## Computed values: product of resistivity and mean free path and maximum zone-centre phonon frequency without LO shift of crystals of space group P-6m2

Below are the product of resistivity and mean free path and maximum zone-centre phonon frequency without LO shift of 14 crystals of space group P-6m2. We calculated them with PBEsol, using the unnamed code. The mean atomic mass is not a calculated result. It follows directly from the formula.

\begin{tabular}{lrrr}
\hline
crystal & resistivity × mean free path (×10⁻¹⁶ Ω m²) & mean atomic mass (u) & max. phonon at Γ, no LO shift (cm⁻¹) \\
\hline
PtIr3 & 4.4 & 192.94 & 202.95 \\
W2SiB & 10.1 & 101.64 & 698.94 \\
RhRu3 & 5.5 & 101.53 & 270.90 \\
CuRu3 & 6.3 & 91.69 & 285.00 \\
WMoN2 & 5.5 & 76.95 & 516.13 \\
TiTa2CN2 & 8.8 & 74.97 & 684.15 \\
AlCu2Ag & 8.1 & 65.49 & 280.89 \\
TiWC2 & 10.7 & 63.93 & 730.59 \\
TaVB2 & 35.3 & 63.38 & 730.44 \\
SrAlGe & 18.6 & 62.41 & 356.02 \\
ZrNbN2 & 12.9 & 53.04 & 654.18 \\
TiNb2CN2 & 9.2 & 45.62 & 672.45 \\
VMoN2 & 11.8 & 43.73 & 640.00 \\
TiV2CN2 & 10.7 & 31.63 & 700.05 \\
\hline
\end{tabular}

TaVB2 has the largest product of resistivity and mean free path in the table, at 35.3 ×10⁻¹⁶ Ω m². PtIr3 has the smallest product of resistivity and mean free path, at 4.4 ×10⁻¹⁶ Ω m². Compare the product of resistivity and mean free path with the mean atomic mass. In most cases the crystal whose product of resistivity and mean free path is larger has the lower mean atomic mass. Compare TaVB2 and TiV2CN2. TaVB2 has the larger product of resistivity and mean free path, 35.3 ×10⁻¹⁶ Ω m² against 10.7 ×10⁻¹⁶ Ω m². But its mean atomic mass, 63.38 u, is higher than the 31.63 u of TiV2CN2.